For 8 crystals that contain tellurium I calculated the volumes per atom with PBEsol, using VASP. The results are in the table below. Mean atomic masses are not from the calculations but from the formulas.

```
crystal       structure  mean atomic mass (u)  volume per atom (Å³)
Cd2HgTe3           Imm2                 134.7                34.341
NbBi2Te3          P-3m1                 148.9                28.164
ScSbTe2S             Pm                  90.8                28.137
Mg2ZnHgTe2S2         Cm                  79.2                26.911
YAg2Te2F           Cmmm                  96.5                25.061
Zn2SnTeSe2         Imm2                  89.2                22.258
ZrVTeS7              P1                  49.4                19.189
WMoTeO9           P-3m1                  45.9                13.624
```

Volume per atom ranges from 13.624 Å³ for WMoTeO9 up to 34.341 Å³ for Cd2HgTe3. Where the volume per atom is larger, the mean atomic mass is usually higher too. One exception is Cd2HgTe3: its volume per atom is larger than that of NbBi2Te3 (34.341 Å³ against 28.164 Å³), yet its mean atomic mass is lower (134.7 u against 148.9 u). NbBi2Te3 and ScSbTe2S have nearly the same volume per atom (28.164 Å³ and 28.137 Å³), but clearly different mean atomic masses (148.9 u and 90.8 u).